### Point defects in crystals that contain arsenic: change in volume per atom, distance to the site's neighbours and maximum gap near the Fermi level

The table below lists the change in volume per atom, distance to the site's neighbours and maximum gap near the Fermi level of 8 point defects in crystals that contain arsenic. All values were calculated with PBE in GPAW.

| crystal | crystal structure | defect | change in volume (%) | mean distance to neighbours (Å) | max. gap near the Fermi level (eV) |
|---|---|---|---|---|---|
| FeAs2 | Pnnm | 25% P | −4.16 | 2.317 | 0.221 |
| GaAs | zinc blende | Be-doped, cell of 54 atoms | −1.18 | 2.314 | 0.271 |
| BAs | I-4m2 | 25% C, −0.8% biaxial strain in the (001) plane | −1.06 | 2.081 | 0.657 |
| Al5GaAs6 | Cm | Si-doped, cell of 36 atoms | 0.04 | 2.436 | 0.991 |
| AlInAsP | Pm | Ge-doped, cell of 24 atoms | 0.35 | 2.557 | 0.639 |
| Al2Ga3As5 | R3m | Ge-doped, cell of 30 atoms | 1.28 | 2.544 | 0.268 |
| Al2AsP | P-4m2 | Te-doped, cell of 32 atoms | 1.85 | 2.714 | 1.403 |
| Ba4MgZnAs4 | I222 | 25% Cs | 3.75 | 3.581 | 1.074 |

Crystals with a larger maximum gap near the Fermi level tended to have a larger change in volume per atom as well. BAs with 25% C and Ge-doped Al2Ga3As5 went against this. With 0.657 eV, BAs with 25% C had a larger maximum gap near the Fermi level than Ge-doped Al2Ga3As5, which had 0.268 eV. Even so, the change in volume per atom of BAs with 25% C, −1.06 %, was smaller than that of Ge-doped Al2Ga3As5, 1.28 %.